In what follows, 6 crystals of four elements are compared by their Poisson's ratio, net spin moment per atom and volume per atom, all calculated with PBE in the unnamed plane-wave code.

```
crystal               Poisson's ratio  net moment per atom (μB)  volume per atom (Å³)
Na2FeCoF6 (C2/m)                0.329                       0.7                 12.09
La2FeBiO6 (R-3)                 0.331                       0.5                 14.93
CrAlCdS4 (Imma)                 0.316                       0.4                 19.71
KBa3Ru2O9 (P6_3/mmc)            0.251                       0.3                 17.03
CrAl3Cd2S8 (R-3m)               0.313                       0.2                 19.80
La2NiSnO6 (P2_1/c)              0.322                       0.2                 13.27
```

Of the crystals listed, La2FeBiO6 has the highest Poisson's ratio, 0.331, and KBa3Ru2O9 the lowest, 0.251. Crystals with a larger volume per atom mostly have a lower Poisson's ratio. For La2FeBiO6, the volume per atom of 14.93 Å³ exceeds the 12.09 Å³ of Na2FeCoF6, yet its Poisson's ratio is higher, 0.331 against 0.329, contrary to the trend.

With PBE, calculated volumes usually come out slightly larger than measured, so the densities are slightly too low. These calculations leave open whether all of the crystals can be made. Some of them exist only on paper.